### Crystals of 5 elements: density and volume per atom

Set: 12 crystals of 5 elements. Quantities: density and volume per atom. Source: PET-OMat-S calculations in UPET 0.3.1. The mean atomic mass was not computed in these runs. It is set by the composition.

| crystal | structure | density (g/cm³) | mean atomic mass (u) | volume per atom (Å³) |
|---|---|---|---|---|
| Li16TaNbP8O | R3 | 2.48 | 24.0 | 16.07 |
| Na4Cr2NiPdF14 | C2/m | 3.51 | 28.5 | 13.49 |
| Sc2Al4GaBN8 | I-4m2 | 3.64 | 24.4 | 11.13 |
| CsSnIBrCl | P4/mmm | 3.88 | 98.8 | 42.31 |
| SrZrTiFeO6 | F-43m | 4.85 | 37.9 | 12.97 |
| Al2GaInAsN3 | Amm2 | 4.98 | 44.4 | 14.82 |
| AlGaIn2Se4S2 | P1 | 5.12 | 70.6 | 22.93 |
| ZrZn4Si2GeN8 | P1 | 5.28 | 37.1 | 11.68 |
| BaNaCeAsO6 | F-43m | 5.62 | 47.1 | 13.94 |
| CuAgHgGeSe4 | I-4 | 6.15 | 95.1 | 25.68 |
| In4Ag3AuI4N4 | C2 | 6.38 | 96.5 | 25.12 |
| AlGaCo2Cu2As2 | Pm | 7.27 | 61.4 | 14.03 |

The volume per atom spans from 11.13 Å³ for Sc2Al4GaBN8 to 42.31 Å³ for CsSnIBrCl. In most cases, where the volume per atom is larger, the mean atomic mass is higher. Compare Li16TaNbP8O and SrZrTiFeO6. Li16TaNbP8O has the larger volume per atom, 16.07 Å³ against 12.97 Å³. Its mean atomic mass, 24.0 u, is still lower than the 37.9 u of SrZrTiFeO6.